We calculate the change in volume per atom and density of states near the Fermi level of 11 silver-doped crystals with PBE, using the unnamed plane-wave code, and collect the results in the table below.

\begin{tabular}{lrrrr}
\hline
crystal & crystal structure & defect & change in volume (\%) & DOS within 0.4 eV of the Fermi level (states/eV per atom) \\
\hline
CoRh & R-3m & Ag-doped, cell of 32 atoms & 0.860 & 1.36 \\
Cu5Au2Pd & P4/mmm & Ag-doped, cell of 32 atoms & -0.054 & 0.29 \\
ZnPb & CsCl type & Ag-doped, cell of 32 atoms & 0.026 & 0.45 \\
Os & hcp & Ag-doped, cell of 36 atoms & 0.459 & 0.61 \\
GeFe2O4 & spinel & Ag-doped, cell of 28 atoms & 3.858 & 0.54 \\
Ta6In5 & P6\_3/mmc & Ag-doped, cell of 44 atoms & -0.260 & 0.55 \\
Au3Pt5 & I4/mmm & Ag-doped, cell of 32 atoms & -0.110 & 0.92 \\
SrHg & CsCl type & Ag-doped, cell of 32 atoms & -0.373 & 0.71 \\
NiSi & Pnma & Ag-doped, cell of 32 atoms & 2.491 & 0.31 \\
LuNi2B2C & I4/mmm & Ag-doped, cell of 30 atoms & 2.781 & 0.43 \\
FeNi6Pt & P4/mmm & Ag-doped, cell of 32 atoms & 0.341 & 1.14 \\
\hline
\end{tabular}

The density of states near the Fermi level and the change in volume per atom show no clear relation in this table. Split the table into the 3 crystals that contain nickel and the rest. The mean change in volume per atom is 1.871 % in the first group and 0.551 % in the second. Ag-doped GeFe2O4 has the largest change in volume per atom in the table, 3.858 %, and Ag-doped SrHg has the smallest, -0.373 %.